Data brief: ionisation energy, band gap, electron affinity and mean nearest-neighbour distance of single layers that contain tellurium

This brief records the ionisation energy, band gap, electron affinity and mean nearest-neighbour distance calculated for 9 single layers that contain tellurium. All values came from PBE calculations run in CP2K.

| crystal | ionisation energy (eV) | band gap (eV) | electron affinity (eV) | mean nearest-neighbour distance (Å) |
|---|---|---|---|---|
| HfTe2 | 4.5 | 0.000 | 4.39 | 2.903 |
| VTe2 | 5.0 | 0.338 | 4.68 | 2.733 |
| Zr4TeSe4S3 | 5.8 | 0.433 | 5.32 | 2.637 |
| GeSnSb4Te2Se6 | 5.5 | 0.467 | 4.99 | 2.882 |
| Hf4TeSe4S3 | 5.7 | 0.610 | 5.11 | 2.615 |
| Bi4Sb2Te9 | 4.4 | 0.664 | 3.78 | 3.098 |
| Ge4Te3Se | 4.5 | 0.903 | 3.64 | 2.675 |
| Bi2Sb2Te2SeS3 | 6.3 | 0.979 | 5.30 | 2.788 |
| GaTeCl | 6.6 | 2.263 | 4.35 | 2.354 |

Of all entries, GaTeCl gave the highest ionisation energy (6.6 eV) and Bi4Sb2Te9 the lowest (4.4 eV). The mean nearest-neighbour distance mostly fell as the ionisation energy rose across the table. GeSnSb4Te2Se6 and Ge4Te3Se went against this tendency. GeSnSb4Te2Se6 had the higher ionisation energy (5.5 eV against 4.5 eV), yet its mean nearest-neighbour distance (2.882 Å) was larger than that of Ge4Te3Se (2.675 Å).